# Density and mean nearest-neighbour distance across crystals that contain bismuth

This page collects 19 crystals that contain bismuth together with their density and mean nearest-neighbour distance, which we calculated with LDA using SIESTA 5.4.2. While the other values are calculated, the mean atomic mass is read off from the composition given by the formula.

| crystal | structure | density (g/cm³) | mean atomic mass (u) | mean nearest-neighbour distance (Å) |
|---|---|---|---|---|
| In3BiO6 | R3 | 8.0 | 65 | 2.154 |
| BiSbS3 | C2/m | 6.2 | 85 | 2.605 |
| BiSb3Br4O4 | I4mm | 6.9 | 80 | 2.530 |
| Bi2O3 | Fd-3m | 9.2 | 93 | 2.172 |
| BiClO | P4/nmm | 8.2 | 87 | 2.552 |
| Ga2BiSb | P-4m2 | 6.6 | 118 | 2.667 |
| LiZr2BiO6 | Pmm2 | 6.0 | 49 | 2.061 |
| AlGaBiAs | P3m1 | 5.9 | 95 | 2.543 |
| Ge2BiSbTe5 | P3m1 | 7.1 | 124 | 2.981 |
| BiCl3 | ReO3 type | 3.4 | 79 | 2.681 |
| BiAs | R3m | 8.8 | 142 | 2.828 |
| BiSbTe2 | P3m1 | 7.4 | 146 | 3.049 |
| V3Bi2 | R-3m | 10.4 | 114 | 2.660 |
| Li2GaBiO4 | P-3m1 | 5.5 | 45 | 1.881 |
| PbBi2Te4 | R-3m | 8.1 | 162 | 3.119 |
| IrBi2 | P2_1/c | 13.9 | 203 | 2.707 |
| TiBiO3 | cubic perovskite | 8.5 | 61 | 2.113 |
| Bi4Te3Se3 | R-3m | 8.0 | 146 | 3.001 |
| Ga2BiP | I-42d | 6.3 | 95 | 2.455 |

Looking at the mean nearest-neighbour distance, the values span from 1.881 Å for Li2GaBiO4 to 3.119 Å for PbBi2Te4. There is a general tendency for the mean atomic mass to be higher in crystals whose mean nearest-neighbour distance is larger, with some exceptions. BiCl3 and Ga2BiP break the pattern: BiCl3 has the larger mean nearest-neighbour distance of the two (2.681 Å versus 2.455 Å), and still its mean atomic mass (79 u) is lower than that of Ga2BiP (95 u). Although the mean nearest-neighbour distance of BiCl3 (2.681 Å) is almost equal to that of IrBi2 (2.707 Å), the two crystals differ markedly in mean atomic mass: 79 u against 203 u.